## Calculated formation energy and Debye temperature for crystals of space group P3m1 that contain nitrogen

Listed below are formation energy and Debye temperature of 10 crystals of space group P3m1 that contain nitrogen. All values were calculated with PBEsol using the unnamed code.

| crystal | formation energy (eV/atom) | elastic Debye temperature (K) |
|---|---|---|
| ScGaN2 | -1.120 | 518.3 |
| ZrCuN2 | -0.644 | 486.6 |
| TiRuMo2N4 | -0.624 | 684.1 |
| Nb2V2CN3 | -0.944 | 835.3 |
| AlIn5N6 | -0.181 | 407.4 |
| ScAlInN3 | -0.978 | 696.9 |
| Ti3VAl2N2 | -1.190 | 750.8 |
| Ga3InN4 | -0.382 | 527.0 |
| AlIn3P3N | -0.134 | 325.6 |
| HfNbV2N4 | -1.316 | 690.5 |

At the ends of the Debye temperature range stand AlIn3P3N, with 325.6 K, and Nb2V2CN3, with 835.3 K. A higher Debye temperature tends to go with a lower formation energy, with some exceptions. The tendency fails for Nb2V2CN3 and HfNbV2N4: Debye temperature 835.3 K against 690.5 K, formation energy -0.944 eV/atom against -1.316 eV/atom. The crystal with the higher Debye temperature, Nb2V2CN3, has the higher formation energy. For ScGaN2 and Ga3InN4 the Debye temperatures are nearly equal, 518.3 K and 527.0 K, while the formation energies differ clearly, -1.120 eV/atom and -0.382 eV/atom. Mean Debye temperature: 758.9 K for the 3 crystals that contain vanadium, 520.8 K for the others.